This table collects calculated defect formation energy and maximum shift of a host atom for 11 point defects in crystals that contain lithium, obtained with LDA in SIESTA.

\begin{tabular}{lrrrr}
\hline
crystal & crystal structure & defect & defect formation energy (eV) & max. shift of a host atom (Å) \\
\hline
Li3ClO & Pm-3m & Cl vacancy, cell of 39 atoms & 5.457 & 0.010 \\
LiBr & I4/mmm & Br vacancy, +2\% biaxial strain in the (001) plane, cell of 31 atoms & 4.979 & 0.135 \\
Li3Sb & Fm-3m & Sb vacancy, cell of 31 atoms & 3.844 & 0.149 \\
LiZnPS4 & I-4 & Zn-on-P antisite, cell of 35 atoms & 3.460 & 0.244 \\
LiH & rock salt & Li vacancy, cell of 53 atoms & 3.235 & 0.125 \\
LiSrH3 & cubic perovskite & Li vacancy, cell of 39 atoms & 3.031 & 0.056 \\
LiAlH4 & I4\_1/a & Al-on-Li antisite, cell of 60 atoms & 2.931 & 0.163 \\
Li4IN & R-3m & Li vacancy (6-fold site), cell of 23 atoms & 1.544 & 0.605 \\
LiInO & P4/mmm & In vacancy, cell of 23 atoms & 1.368 & 0.488 \\
Li & R-3m & Li interstitial, +2\% biaxial strain in the (111) plane, cell of 37 atoms & 0.609 & 1.107 \\
Li3N & P6/mmm & H interstitial, +1\% biaxial strain in the (0001) plane, cell of 33 atoms & 0.192 & 0.595 \\
\hline
\end{tabular}

Crystals with a larger maximum shift of a host atom tend to have a lower defect formation energy. The Sb vacancy in Li3Sb and the Li vacancy in LiSrH3 are one exception to this tendency: the Sb vacancy in Li3Sb has the larger maximum shift of a host atom (0.149 Å against 0.056 Å), yet its defect formation energy is higher (3.844 eV against 3.031 eV). Averaged over the 3 crystals that contain hydrogen, the maximum shift of a host atom is 0.115 Å. The remaining crystals average 0.417 Å. The Li interstitial in Li has the largest maximum shift of a host atom in the set, 1.107 Å, while the Cl vacancy in Li3ClO has the smallest maximum shift of a host atom, 0.010 Å.

Every defect carries no charge. The reference for exchanged atoms is the pure elements.